## Results for films that contain rhodium: work function and density of states near the Fermi level

We calculated the work function and density of states near the Fermi level of 17 films that contain rhodium with PBE, using VASP 6.6.1, and collect the results here. The structures used here come from an earlier relaxation with PBEsol.

```
crystal        crystal structure                     film  work function (eV)  DOS within 0.2 eV of the Fermi level (states/eV per atom)
AlNiCuRh(110)               Pmm2                    4.3 Å                4.86                                                       1.00
AlFe2Rh(110)                   –   8 Å, Rh at the surface                4.59                                                       1.07
AuRhPb4(100)                I422                   13.9 Å                3.71                                                       0.51
RhB(10-10)             NiAs type                    8.7 Å                4.35                                                       0.22
RhRu2(001)                  Cmcm                   10.7 Å                5.12                                                       1.33
FeRh(110)              CsCl type                   12.6 Å                4.79                                                       0.92
PdPtRh2(110)                   –   8 Å, Pt at the surface                5.40                                                       1.96
CoPtRh2(001)                   –   8 Å, Pt at the surface                5.19                                                       1.32
Rh4Ru(311)                     –  11 Å, Ru at the surface                4.69                                                       1.55
MnRh(110)              CsCl type                   12.7 Å                4.45                                                       0.95
Al2RhOs(110)             Heusler                    4.2 Å                4.82                                                       1.16
RhGe(100)                   Pnma                   11.3 Å                4.54                                                       0.59
RhIr3(100)                I4/mmm                    7.6 Å                5.46                                                       1.58
AgPdRh2(110)                   –   8 Å, Ag at the surface                4.92                                                       1.68
RhSn(001)                  P2_13                   10.3 Å                4.38                                                       0.52
YRh(110)               CsCl type                   12.0 Å                3.56                                                       0.65
CoNiRh2(001)                   –   8 Å, Ni at the surface                4.82                                                       1.47
```

The density of states near the Fermi level spans from 0.22 states/eV per atom for RhB(10-10) to 1.96 states/eV per atom for PdPtRh2(110). There is a tendency for the density of states near the Fermi level and the work function to rise together, so a higher density of states near the Fermi level usually comes with a larger work function.

The trend does not hold for Rh4Ru(311) and AlNiCuRh(110). With 1.55 states/eV per atom against 1.00 states/eV per atom, Rh4Ru(311) has the higher density of states near the Fermi level, and still its work function, at 4.69 eV, is smaller than that of AlNiCuRh(110), at 4.86 eV. AlFe2Rh(110) and FeRh(110) also go against the tendency. The density of states near the Fermi level of AlFe2Rh(110) is higher (1.07 states/eV per atom against 0.92 states/eV per atom), but its work function (4.59 eV) is smaller than that of FeRh(110) (4.79 eV).